For 12 point defects in crystals that contain arsenic, the table gives the substitution energy and distance to the site's neighbours as calculated with PET-MAD-S 1.6+D3(BJ) in UPET.

```
crystal      crystal structure                      defect  substitution energy (eV)  mean distance to neighbours (Å)
CsCd4As3                P4/mmm  Rb-doped, cell of 32 atoms                      0.21                            4.112
In6As5P                   C222  Te-doped, cell of 24 atoms                     -0.17                            2.869
GaInBiAs                   R3m  Pb-doped, cell of 28 atoms                      1.02                            2.839
SrZn2As2                 P-3m1  Te-doped, cell of 30 atoms                      0.03                            2.802
Al3Ga3Sb5As                 Cm  Te-doped, cell of 24 atoms                     -0.28                            2.725
Ga5SbAs4                   R3m  Pb-doped, cell of 30 atoms                      1.57                            2.691
In3AsP2                   Pmm2   S-doped, cell of 24 atoms                     -0.53                            2.645
In6AsP5                     Cm   S-doped, cell of 24 atoms                     -0.56                            2.644
Al3Ga2SbAs4                R3m  Si-doped, cell of 30 atoms                      0.67                            2.489
Ga5As3P2                   R3m   S-doped, cell of 40 atoms                     -0.14                            2.489
InAs                      Pa-3  Zn-doped, cell of 32 atoms                      0.42                            2.486
Al2GaAs2P                 P3m1  Si-doped, cell of 24 atoms                      2.18                            2.383
```

The substitution energy ranges from -0.56 eV for S-doped In6AsP5 to 2.18 eV for Si-doped Al2GaAs2P. The substitution energy does not follow the distance to the site's neighbours in any clear way here. Averaged over the 6 crystals that contain gallium, the substitution energy is 0.84 eV, against -0.10 eV for the rest. Energies are for neutral defects whose atoms are exchanged with the pure elements.